Calculated density of states near the Fermi level and distance to the site's neighbours for bromine-doped crystals that contain sulfur

The table lists density of states near the Fermi level and distance to the site's neighbours for 12 bromine-doped crystals that contain sulfur, calculated at the PBE+D3(BJ) level with VASP 6.6.1.

```
crystal     crystal structure                                                                defect  DOS within 0.4 eV of the Fermi level (states/eV per atom)  mean distance to neighbours (Å)
TaS2                 P6_3/mmc                                            Br-doped, cell of 24 atoms                                                       0.52                            2.685
ReSnS4                  P-6m2                                            Br-doped, cell of 24 atoms                                                       0.47                            2.739
NbWSe2S2                P-6m2                                            Br-doped, cell of 24 atoms                                                       0.45                            2.624
TaMoTe2S2               P-6m2                                            Br-doped, cell of 24 atoms                                                       0.44                            2.626
Pt2TeSeS2                P3m1                                            Br-doped, cell of 24 atoms                                                       0.34                            2.647
Pt2TeSe2S                P3m1                                            Br-doped, cell of 24 atoms                                                       0.33                            2.705
MoSnS4                   Pmmn                                            Br-doped, cell of 24 atoms                                                       0.32                            2.783
VWS4                    P-6m2                                            Br-doped, cell of 24 atoms                                                       0.31                            2.538
VMoS4                   P-6m2                                            Br-doped, cell of 24 atoms                                                       0.31                            2.539
NbMo3Se4S4               P3m1                                            Br-doped, cell of 36 atoms                                                       0.31                            2.599
Hf2TeSe2S                P3m1  Br-doped, +1.2% biaxial strain in the (0001) plane, cell of 24 atoms                                                       0.26                            2.806
TaWS4                   P-6m2                                            Br-doped, cell of 24 atoms                                                       0.25                            2.656
```

The density of states near the Fermi level and the distance to the site's neighbours show no clear relation in this table.